**Results for crystals of space group Pm-3m: formation energy and longitudinal speed of sound**

This table holds calculated values of formation energy and longitudinal speed of sound for 7 crystals of space group Pm-3m. The calculations used PBEsol and were run in VASP.

```json
[
  {"crystal": "Na4I3Br", "formation energy (eV/atom)": -1.46, "longitudinal speed of sound (km/s)": 2.9},
  {"crystal": "BaPb3Se4", "formation energy (eV/atom)": -0.89, "longitudinal speed of sound (km/s)": 3.3},
  {"crystal": "CsK3H4", "formation energy (eV/atom)": -0.18, "longitudinal speed of sound (km/s)": 3.5},
  {"crystal": "Cd3CoO4", "formation energy (eV/atom)": -0.82, "longitudinal speed of sound (km/s)": 5.2},
  {"crystal": "ZnCu3O4", "formation energy (eV/atom)": -0.73, "longitudinal speed of sound (km/s)": 6.1},
  {"crystal": "Ta3NbB4", "formation energy (eV/atom)": -0.66, "longitudinal speed of sound (km/s)": 6.5},
  {"crystal": "GaFe3C", "formation energy (eV/atom)": -0.14, "longitudinal speed of sound (km/s)": 7.0}
]
```

The formation energy and the longitudinal speed of sound tend to move together. Where the formation energy is higher, the longitudinal speed of sound is mostly higher too. Compare CsK3H4 and ZnCu3O4: the formation energy is -0.18 eV/atom for CsK3H4 and -0.73 eV/atom for ZnCu3O4, while the longitudinal speed of sound is 3.5 km/s and 6.1 km/s. Against the tendency, the longitudinal speed of sound of CsK3H4 is lower.